Effective electron mass and mean nearest-neighbour distance of crystals that contain oxygen

For 10 crystals that contain oxygen, the effective electron mass and mean nearest-neighbour distance were calculated at the revPBE level in SIESTA. The results are tabulated below.

```
crystal     structure  electron mass (mₑ)  mean nearest-neighbour distance (Å)
La2YAlO6         Amm2               0.667                               2.1483
TaGaO4         Cmc2_1               0.736                               1.9165
ZrTi2Pb3O9     P4/mmm               0.771                               2.1608
Si3SnO8          P2/m               0.385                               1.8425
GeSnO4            I-4               0.629                               1.8346
LaTi2TaO8       I-4m2               1.095                               1.9036
Li2WGeO6         P4/m               0.305                               2.0038
MgZnSi2O6          Cm               0.334                               1.7876
AlInO3             Cm               0.241                               1.9347
BaCa2Ti3O9       Cmmm               0.584                               2.1220
```

Sorting the entries by effective electron mass did not bring any order into the mean nearest-neighbour distance. The mean nearest-neighbour distance was largest for ZrTi2Pb3O9 (2.1608 Å) and smallest for MgZnSi2O6 (1.7876 Å).